This table holds 11 crystals of space group Cm. Its columns give the density, formation energy and mean nearest-neighbour distance. All values came from SevenNet-0 calculations in SevenNet.

| crystal | density (g/cm³) | formation energy (eV/atom) | mean nearest-neighbour distance (Å) |
|---|---|---|---|
| CuAgSi4Sb6 | 5.0 | 0.16 | 2.61 |
| CuAgSi4As6 | 4.6 | -0.04 | 2.41 |
| CuAgSi4P6 | 3.5 | -0.15 | 2.27 |
| Ge2Sb2Te3Se2 | 5.5 | -0.15 | 2.72 |
| FeCoB | 7.9 | -0.34 | 2.06 |
| AlIn2N3 | 5.9 | -0.37 | 2.04 |
| Al2Ga2As3P | 4.1 | -0.45 | 2.43 |
| Al3Ga2BN6 | 4.3 | -0.97 | 1.80 |
| Ti4SN4O | 2.9 | -1.57 | 1.93 |
| Mg5ZnO6 | 3.4 | -2.47 | 2.03 |
| Mg3ScAl3In2O12 | 4.3 | -2.66 | 1.96 |

- The formation energy was highest for CuAgSi4Sb6 (0.16 eV/atom) and lowest for Mg3ScAl3In2O12 (-2.66 eV/atom).
- A larger mean nearest-neighbour distance generally went with a higher formation energy. This was a tendency, not a strict rule.
- Compare Al2Ga2As3P with CuAgSi4P6. The mean nearest-neighbour distance of Al2Ga2As3P was 2.43 Å, that of CuAgSi4P6 was 2.27 Å. The formation energy came to -0.45 eV/atom and -0.15 eV/atom. So the formation energy of Al2Ga2As3P was lower, against the tendency.
- The mean formation energy was -2.23 eV/atom for the 3 crystals that contain oxygen. It was -0.29 eV/atom for all other crystals.
- Down one group of the periodic table, the formation energy went up step by step: CuAgSi4P6 -0.15 eV/atom, CuAgSi4As6 -0.04 eV/atom, CuAgSi4Sb6 0.16 eV/atom.

The results did not tell us which crystals can be made. Some of them exist only on paper.